Table of density of states near the Fermi level and maximum atomic spin moment for point defects in crystals that contain vanadium

This table contains calculated values of the density of states near the Fermi level and maximum atomic spin moment for 13 point defects in crystals that contain vanadium. The calculations were made with r2SCAN in VASP 6.6.1. Structures relaxed beforehand with PBE were used.

```
crystal	crystal structure	defect	DOS within 0.4 eV of the Fermi level (states/eV per atom)	max. spin moment of an atom (μB)
VWC2	Pmm2	25% B	0.590	0.61
VSi3C4	P3m1	Si vacancy (site 2 of 3), cell of 31 atoms	0.239	0.66
TaNbVN3	P3m1	16.7% O	0.227	0.68
VCo2Sn	Heusler	Pb-doped, cell of 32 atoms	0.610	1.20
ScV2BrN2	P-6m2	P-doped, cell of 24 atoms	0.657	1.31
VNiSi	P-62m	16.7% Sb	0.638	1.44
Zr2VN3	P-3m1	25% Ti	0.523	1.49
HfV2MoO8	Cmmm	Ni-doped, cell of 24 atoms	0.324	1.62
Ti2VCN2	P-3m1	Bi-doped, cell of 24 atoms	0.368	1.71
HfVH4	R-3m	Hf-on-V antisite, cell of 24 atoms	0.287	1.72
VPt3	Cu3Au type	B interstitial, cell of 33 atoms	0.787	1.81
Ti4VCN4	R3m	25% O	0.443	1.98
TiVSi4	P2_1/m	Cr-doped, cell of 24 atoms	0.375	2.25
```

Sorting by the density of states near the Fermi level does not bring the maximum atomic spin moment into any recognisable order.